For 11 crystals that contain selenium, Young's modulus, maximum zone-centre phonon frequency without LO shift and formation energy were computed using PBEsol in Quantum ESPRESSO, and the results are collected below. The mean atomic mass is not a calculated result. It follows directly from the formula.

\begin{tabular}{lrrrrr}
\hline
crystal & structure & Young's modulus (GPa) & max. phonon at Γ, no LO shift (cm⁻¹) & formation energy (eV/atom) & mean atomic mass (u) \\
\hline
Cs4TiSe4 & P-43m & 16.76 & 329.1 & -1.21 & 99.49 \\
ZrSiSe & P4/nmm & 199.11 & 337.3 & -1.19 & 66.09 \\
BaSe3 & P4/mbm & 73.72 & 189.2 & -1.04 & 93.56 \\
Ba2MgWSe6 & Fm-3m & 43.77 & 275.1 & -1.03 & 95.66 \\
FeSe2 & Pnnm & 249.31 & 327.4 & -0.46 & 71.26 \\
Cd2TeSe & R3m & 39.24 & 175.2 & -0.44 & 107.85 \\
ZnHgSe2 & P6\_3mc & 50.77 & 224.0 & -0.39 & 105.98 \\
Pb4Te3Se & Pm-3m & 69.28 & 90.3 & -0.39 & 161.32 \\
HgCdSe2 & P3m1 & 38.67 & 180.4 & -0.37 & 117.74 \\
Al2GeSe & I-42d & 79.39 & 386.2 & -0.31 & 51.39 \\
Cu2HgSiSe4 & I-42m & 66.53 & 400.5 & -0.27 & 83.96 \\
\hline
\end{tabular}

The mean atomic mass mostly runs against the Young's modulus here, with some exceptions. Compare Pb4Te3Se with Cs4TiSe4. The Young's modulus of Pb4Te3Se is 69.28 GPa, that of Cs4TiSe4 16.76 GPa, and yet the mean atomic mass of Pb4Te3Se (161.32 u) is higher than that of Cs4TiSe4 (99.49 u). Of all entries, FeSe2 has the highest Young's modulus (249.31 GPa) and Cs4TiSe4 the lowest (16.76 GPa).